Calculated effective hole mass and minimum direct gap for crystals of three elements

This page lists the effective hole mass and minimum direct gap of 20 crystals of three elements. I calculated all values with revPBE+D3(BJ) in CP2K.

```
crystal            hole mass (mₑ)  minimum direct gap (eV)
GaB3P4 (P-43m)              0.239                      0.4
CsAuBr3 (I4/mmm)            0.161                      0.4
CsAuI3 (I4/mmm)             0.144                      0.4
Bi2Te2S (R3m)               0.095                      0.5
TlAsI4 (Cmmm)               0.296                      0.6
Cd5TeSe4 (I-4m2)            0.174                      0.6
ZnCdTe2 (R3m)               0.180                      0.8
ZnSiN2 (P3m1)               0.684                      0.9
Ga4InN5 (I-4m2)             0.288                      1.0
TlBiI4 (Cmmm)               0.441                      1.0
ZnSnP2 (I-42d)              0.169                      1.1
SrPbO2 (Pma2)               0.274                      1.1
Al3Ga2As5 (I-4m2)           0.193                      1.3
Ga4InP5 (I-4m2)             0.218                      1.5
AlInS3 (Cm)                 0.674                      1.8
Al2AsP (P3m1)               0.350                      2.1
Mg5TeSe4 (I-4m2)            0.700                      2.2
Al3AsP2 (P3m1)              0.327                      2.6
Zn3CdF8 (C2/m)              2.175                      3.2
Mg3CdF8 (C2/m)              3.924                      5.2
```

Effective hole mass ranges from 0.095 mₑ for Bi2Te2S up to 3.924 mₑ for Mg3CdF8. Sorting by effective hole mass puts the crystals roughly, but not exactly, in order of rising minimum direct gap.

One case against the trend: for TlAsI4 the effective hole mass is 0.296 mₑ and the minimum direct gap is 0.6 eV, for ZnSnP2 the effective hole mass is 0.169 mₑ and the minimum direct gap is 1.1 eV. The larger effective hole mass here comes with the smaller minimum direct gap. A further case is ZnSiN2 compared with Ga4InP5. Its effective hole mass is larger (0.684 mₑ versus 0.218 mₑ), and still the minimum direct gap comes out smaller for ZnSiN2, at 0.9 eV against 1.5 eV for Ga4InP5.